Values of elastic constant C13, mean nearest-neighbour distance, Young's modulus and elastic constant C33 for crystals of two elements

Calculated elastic constant C13, mean nearest-neighbour distance, Young's modulus and elastic constant C33 are given here for 9 crystals of two elements. The method is LDA, and the program is the unnamed code.

| crystal | structure | C13 (GPa) | mean nearest-neighbour distance (Å) | Young's modulus (GPa) | C33 (GPa) |
|---|---|---|---|---|---|
| WSi2 | I4/mmm | 103 | 2.58 | 479 | 576 |
| CO2 | P4_12_12 | 71 | 1.36 | 329 | 231 |
| Si3Ge | P-4m2 | 60 | 2.35 | 149 | 151 |
| GaN | P-6m2 | 28 | 1.83 | 125 | 38 |
| Si3Sn | P-4m2 | 55 | 2.42 | 119 | 127 |
| ZnAg | P4/mmm | 127 | 2.66 | 69 | 149 |
| SiO2 | P4_12_12 | -10 | 1.61 | 54 | 42 |
| GeO2 | P4_12_12 | 11 | 1.74 | 49 | 45 |
| TlAg | P4/mmm | 72 | 3.01 | 12 | 79 |

The Young's modulus is highest for WSi2 (479 GPa). It is lowest for TlAg (12 GPa). A higher elastic constant C33 mostly goes with a higher Young's modulus. This is a tendency, not a strict rule. One exception is TlAg. Its elastic constant C33 of 79 GPa exceeds the 38 GPa of GaN. Its Young's modulus, 12 GPa, is nevertheless lower than the 125 GPa of GaN.